Below are calculated values for 13 indium vacancies. The table gives the maximum gap near the Fermi level and outward shift of the neighbours, computed with r2SCAN in the unnamed code.

| crystal | crystal structure | defect | max. gap near the Fermi level (eV) | mean outward shift of neighbours (Å) |
|---|---|---|---|---|
| In2SnTe | I-42d | In vacancy, cell of 31 atoms | 0.21 | −0.33 |
| AlInP2 | P3m1 | In vacancy (site 1 of 2), cell of 31 atoms | 1.33 | −0.16 |
| GaIn5Sb2P4 | C222 | In vacancy (site 3 of 3), cell of 23 atoms | 0.40 | −0.15 |
| Sc3InN4 | Pmm2 | In vacancy, cell of 31 atoms | 1.95 | 0.13 |
| Hf2InPt2Sb | I-42d | In vacancy, cell of 23 atoms | 0.62 | −0.01 |
| In4SbAsP2 | Amm2 | In vacancy (next to 2 As and 2 P), cell of 31 atoms | 0.35 | −0.20 |
| AlGa3In2As6 | Cm | In vacancy (site 2 of 2), cell of 35 atoms | 0.62 | −0.30 |
| ScAlInN3 | P-3m1 | In vacancy (site 2 of 2), cell of 47 atoms | 2.14 | 0.10 |
| Al2GaInN4 | P-42m | In vacancy, cell of 63 atoms | 0.95 | 0.04 |
| In7As6P | R3 | In vacancy (site 1 of 3), cell of 27 atoms | 0.39 | −0.25 |
| AlIn5As6 | Cm | In vacancy (site 2 of 5), cell of 35 atoms | 0.49 | −0.29 |
| AlGa4In3P8 | Pm | In vacancy (site 1 of 3), cell of 31 atoms | 1.27 | −0.09 |
| Al2InSb3 | Cm | In vacancy (site 2 of 2), cell of 23 atoms | 0.93 | −0.22 |

Crystals with a larger maximum gap near the Fermi level mostly have a larger outward shift of the neighbours as well. An exception to the trend: the In vacancy in AlGa3In2As6 has a larger maximum gap near the Fermi level than the In vacancy in In4SbAsP2 (0.62 eV against 0.35 eV), but a smaller outward shift of the neighbours (−0.30 Å against −0.20 Å). The In vacancy in AlInP2 and the In vacancy in Hf2InPt2Sb form one more exception. The maximum gap near the Fermi level is larger for the In vacancy in AlInP2 (1.33 eV) than for the In vacancy in Hf2InPt2Sb (0.62 eV). The outward shift of the neighbours, however, is smaller for the In vacancy in AlInP2. It is −0.16 Å, compared with −0.01 Å for the In vacancy in Hf2InPt2Sb. The 3 crystals that contain nitrogen have a mean maximum gap near the Fermi level of 1.68 eV. The others have a mean of 0.66 eV. Of all crystals in the table, the In vacancy in ScAlInN3 has the largest maximum gap near the Fermi level and the In vacancy in In2SnTe the smallest.